Crystals that contain carbon: densities of states near the Fermi level

For this part of the report, 14 crystals that contain carbon were calculated with optB86b-vdW in VASP, and their densities of states near the Fermi level are given in the table. The crystal structures used here had been relaxed beforehand with r2SCAN. Unlike the other columns, the mean atomic mass did not come from the calculations, since it follows from the formula alone.

| crystal | structure | DOS within 0.2 eV of the Fermi level (states/eV per atom) | mean atomic mass (u) |
|---|---|---|---|
| Ta2C | CdI2 type | 0.240 | 125 |
| Nb2InC | P6_3/mmc | 0.459 | 78 |
| NbMo2CN2 | I4mm | 0.555 | 54 |
| TiW2CN2 | Cm | 0.111 | 76 |
| Ge5C3 | P3m1 | 0.336 | 50 |
| Ti4CN2 | I4/mmm | 0.620 | 33 |
| Ta2CN | P3m1 | 0.572 | 97 |
| SiGe2C | Cm | 0.053 | 46 |
| Si3Sn2C3 | P3m1 | 0.317 | 45 |
| Ge5C | P3m1 | 0.084 | 63 |
| Hf3VC2N2 | R3m | 0.355 | 80 |
| Zn2C | P4_2/mnm | 0.095 | 48 |
| Zr4CN2 | I4/mmm | 0.524 | 58 |
| NbW2CN2 | Cm | 0.312 | 83 |

Ti4CN2 came out with the highest density of states near the Fermi level, 0.620 states/eV per atom, and SiGe2C with the lowest density of states near the Fermi level, 0.053 states/eV per atom. I looked for a link between mean atomic mass and density of states near the Fermi level but found none that was clear in these data. Splitting the table into the 3 crystals that contain germanium and the rest gave a mean density of states near the Fermi level of 0.158 states/eV per atom for the first group and 0.378 states/eV per atom for the second.